**Crystals of space group P3m1 that contain chlorine compared by lattice parameter a and elastic constant C11**

For 13 crystals of space group P3m1 that contain chlorine, the lattice parameter a and elastic constant C11 were computed at the PET-MAD-S 1.6+D3(BJ) level with UPET. The table gives the results.

| crystal | a (Å) | C11 (GPa) |
|---|---|---|
| CuBiAsCl | 3.882 | 61.32 |
| Cd2BrCl3 | 3.868 | 57.68 |
| Zn2NCl | 3.408 | 159.06 |
| Mg2BrCl3 | 3.672 | 76.30 |
| ZnCd3Br2Cl6 | 3.792 | 59.31 |
| Ca2BrCl3 | 4.116 | 50.05 |
| Zn3CdBr2Cl6 | 3.654 | 70.90 |
| TiAsCl | 3.476 | 111.20 |
| CuBiSbCl | 3.982 | 59.78 |
| Ag4I3Cl | 4.432 | 31.01 |
| CuAgBrCl | 3.986 | 45.02 |
| Zn2BrCl3 | 3.594 | 79.96 |
| CuBiPCl | 3.802 | 72.73 |

The table shows a tendency for the elastic constant C11 to drop as the lattice parameter a rises. An exception appears between CuBiAsCl (lattice parameter a 3.882 Å, elastic constant C11 61.32 GPa) and ZnCd3Br2Cl6 (lattice parameter a 3.792 Å, elastic constant C11 59.31 GPa). The lattice parameter a is larger for CuBiAsCl, but its elastic constant C11 is higher. The elastic constant C11 decreases throughout the series CuBiPCl 72.73 GPa, CuBiAsCl 61.32 GPa, CuBiSbCl 59.78 GPa, in which only one element changes down a group.